In the table I have put together the density, longitudinal speed of sound and estimated Vickers hardness of 10 crystals of three elements. I calculated every value myself in UPET at the PET-OMat-S level.

\begin{tabular}{lrrrr}
\hline
crystal & structure & density (g/cm³) & longitudinal speed of sound (km/s) & estimated Vickers hardness (GPa) \\
\hline
Ge3Sn3N8 & C2 & 6.03 & 5.95 & 10.0 \\
SiSnC2 & I-42d & 5.41 & 7.74 & 18.5 \\
In8Sb3As5 & Pmm2 & 5.35 & 3.66 & 3.2 \\
Al2SbAs & Pca2\_1 & 3.91 & 5.07 & 4.9 \\
Al2SbAs & Pmm2 & 3.90 & 5.08 & 5.0 \\
Si5GeSn2 & Amm2 & 3.86 & 5.61 & 6.3 \\
Al4As3N & Pmm2 & 3.70 & 6.13 & 6.8 \\
Al4As3P & R3m & 3.30 & 6.16 & 6.2 \\
Al3As2P & Cmc2\_1 & 3.21 & 6.31 & 6.4 \\
B5P4N & Cm & 3.04 & 10.79 & 20.5 \\
\hline
\end{tabular}

There is a rough trend in the table. The crystals with a higher estimated Vickers hardness usually also have a higher longitudinal speed of sound. An example that breaks the pattern is Ge3Sn3N8 compared with Al4As3P. Its estimated Vickers hardness (10.0 GPa) is higher than that of Al4As3P (6.2 GPa), and still its longitudinal speed of sound (5.95 km/s) is lower than the 6.16 km/s of Al4As3P. Of all the crystals in the table, B5P4N has the highest longitudinal speed of sound (10.79 km/s) and In8Sb3As5 the lowest (3.66 km/s). The mean longitudinal speed of sound is 4.60 km/s among the 3 crystals that contain antimony and 6.96 km/s among those that do not.